Densities for a set of crystals of space group Pm

Calculations with PBE, carried out in VASP 6.6.1, provide the densities of the 11 crystals of space group Pm listed in the table below. It should be kept in mind that the mean atomic mass follows from the formula and is therefore not an outcome of the calculations.

```
crystal        density (g/cm³)  mean atomic mass (u)
Zr3TaSi2Ge2                7.7                  82.0
Ga4In6SbAs3P6              4.8                  75.0
Sc2NbVSi4                  4.5                  43.3
In8As7P                    5.2                  92.1
Sn4Pb2Se3S3                6.2                 101.9
In3Cu5O4                   5.7                  60.5
Mg4AuBi2Sb3                5.8                 107.7
Si5Ge3C4                   4.1                  33.9
Zn2Hg2Te2SeS               6.4                 112.3
CoPt3Si2Ge2               11.6                 105.7
Ta3NbAs4O20                4.6                  44.8
```

Crystals with a higher density tend to have a higher mean atomic mass as well, although the relation is not strict. Compared with Mg4AuBi2Sb3, Zr3TaSi2Ge2 has the higher density (7.7 g/cm³ against 5.8 g/cm³) and nevertheless the lower mean atomic mass (82.0 u against 107.7 u), contrary to the tendency.

It may appear surprising that Mg4AuBi2Sb3 is less dense than Zr3TaSi2Ge2, given that its atoms are heavier. The explanation is that they take up more room (30.936 Å³ per atom against 17.721 Å³). As density is mean atomic mass over volume per atom, this is sufficient to account for the difference. In density, In3Cu5O4 and Mg4AuBi2Sb3 are almost equal, at 5.7 g/cm³ and 5.8 g/cm³. In mean atomic mass, by contrast, they differ distinctly, at 60.5 u and 107.7 u.